Results for crystals with the cubic perovskite structure: lattice parameter a and density

The table below lists the lattice parameter a and density of 10 crystals with the cubic perovskite structure, which we calculate with PBEsol+D3(BJ) in GPAW 26.7.0. The column for mean atomic mass comes from the formula alone and not from the calculations.

```
crystal  mean atomic mass (u)  a (Å)  density (g/cm³)
CsPbCl3                 89.29  5.541             4.36
SrNbO3                  45.70  3.987             5.99
SrFeO3                  38.29  3.773             5.92
CsSnI3                 126.46  6.024             4.80
KAlO3                   22.82  3.787             3.49
BaPbO3                  78.51  4.246             8.52
HfPbO3                  86.74  4.102            10.44
BaTaO3                  73.26  4.055             9.12
PbZrO3                  69.28  4.109             8.29
CsPbBr3                115.96  5.801             4.93
```

The lattice parameter a is largest for CsSnI3, at 6.024 Å, and smallest for SrFeO3, at 3.773 Å. The lattice parameter a and the mean atomic mass largely go together: a larger lattice parameter a usually comes with a higher mean atomic mass. KAlO3 and SrFeO3 go against this tendency: KAlO3 has the larger lattice parameter a (3.787 Å against 3.773 Å), yet its mean atomic mass is lower (22.82 u against 38.29 u). For the crystals that contain oxygen, 7 in number, the mean lattice parameter a is 4.008 Å, while the remaining crystals average 5.789 Å.